Calculations with PET-OMAD-S in UPET gave the shear modulus and Debye temperature of 9 crystals that contain chlorine, which the table reports.

```
crystal             shear modulus (GPa)  elastic Debye temperature (K)
Cs3KI2Cl2 (I4/mmm)                 5.67                         119.70
CsPbBrCl2 (P4/mmm)                 7.29                         128.99
K2ICl (P4/mmm)                     7.36                         164.91
K2PtCl4 (P4/mmm)                   8.69                         171.40
Cs2AuPCl6 (P4/mmm)                14.07                         198.77
K3BrCl2 (I4/mmm)                   8.80                         203.56
LaCl3 (P6_3/m)                    13.36                         208.36
K4ClF3 (Pm-3m)                    14.17                         291.14
MgCl2 (Pnnm)                      20.26                         341.12
```

As a tendency, the crystals with the higher Debye temperatures also have the higher shear moduli. K3BrCl2 and Cs2AuPCl6 depart from this tendency. The Debye temperature of K3BrCl2 is higher (203.56 K against 198.77 K), but its shear modulus is lower (8.80 GPa against 14.07 GPa).